Sulfur-doped crystals: calculated distance to the site's neighbours, substitution energy and density of states near the Fermi level

Using the unnamed code, I obtained the distance to the site's neighbours, substitution energy and density of states near the Fermi level of 6 sulfur-doped crystals at the r2SCAN level. These calculated values are listed in the table.

| crystal | crystal structure | defect | mean distance to neighbours (Å) | substitution energy (eV) | DOS within 0.4 eV of the Fermi level (states/eV per atom) |
|---|---|---|---|---|---|
| CaCuO2 | P4/mmm | S-doped, cell of 32 atoms | 2.09 | 3.137 | 0.2 |
| RuO2 | P4_2/mnm | S-doped, cell of 24 atoms | 2.13 | 2.557 | 0.6 |
| Ba2CuO3 | Immm | S-doped, cell of 30 atoms | 2.27 | 2.271 | 0.1 |
| Ta2CN | Cmc2_1 | S-doped, cell of 32 atoms | 2.38 | 1.152 | 0.5 |
| W2N3 | – | S-doped, sheet, cell of 35 atoms | 2.41 | −1.826 | 0.3 |
| InP | rock salt | S-doped, cell of 32 atoms | 2.79 | −1.617 | 0.4 |

The substitution energy and the distance to the site's neighbours broadly run against each other in this table. A higher substitution energy usually comes with a smaller distance to the site's neighbours. An exception is S-doped InP: its substitution energy of −1.617 eV is higher than that of S-doped W2N3 (−1.826 eV), but its distance to the site's neighbours is larger, 2.79 Å compared with 2.41 Å. The calculated distance to the site's neighbours is smallest for S-doped CaCuO2, with 2.09 Å, and largest for S-doped InP, with 2.79 Å. Splitting the table, the 3 crystals that contain oxygen average 2.16 Å in distance to the site's neighbours, while the others average 2.53 Å. The defects considered here carry no charge. Their energies are referenced to the pure elements, with which atoms are exchanged.